## Status of the change in volume per atom, distance to the site's neighbours and substitution energy calculations for aluminium-doped crystals that contain oxygen

The table below lists the change in volume per atom, distance to the site's neighbours and substitution energy I have calculated so far for 6 aluminium-doped crystals that contain oxygen, using HSE06 in the unnamed plane-wave code.

| crystal | crystal structure | defect | change in volume (%) | mean distance to neighbours (Å) | substitution energy (eV) |
|---|---|---|---|---|---|
| HfPbO3 | R3c | Al-doped, cell of 30 atoms | −5.6 | 2.007 | −0.50 |
| Ba2IrO4 | I4/mmm | Al-doped, cell of 35 atoms | −0.7 | 1.968 | −6.10 |
| Cd2SnO4 | Pbam | Al-doped, cell of 28 atoms | −2.6 | 1.950 | −0.58 |
| YGaO3 | Pnma | Al-doped, cell of 40 atoms | −0.9 | 1.930 | −3.06 |
| CoPtO2 | R-3m | Al-doped, cell of 28 atoms | −0.5 | 1.920 | −2.80 |
| MnNiHO3 | Cmc2_1 | Al-doped, cell of 24 atoms | −1.5 | 1.873 | −2.75 |

Broadly, a crystal with a higher substitution energy has a smaller change in volume per atom in these results. I note an exception in Al-doped CoPtO2 compared with Al-doped Ba2IrO4: its substitution energy is higher (−2.80 eV versus −6.10 eV), while its change in volume per atom is larger (−0.5 % versus −0.7 %).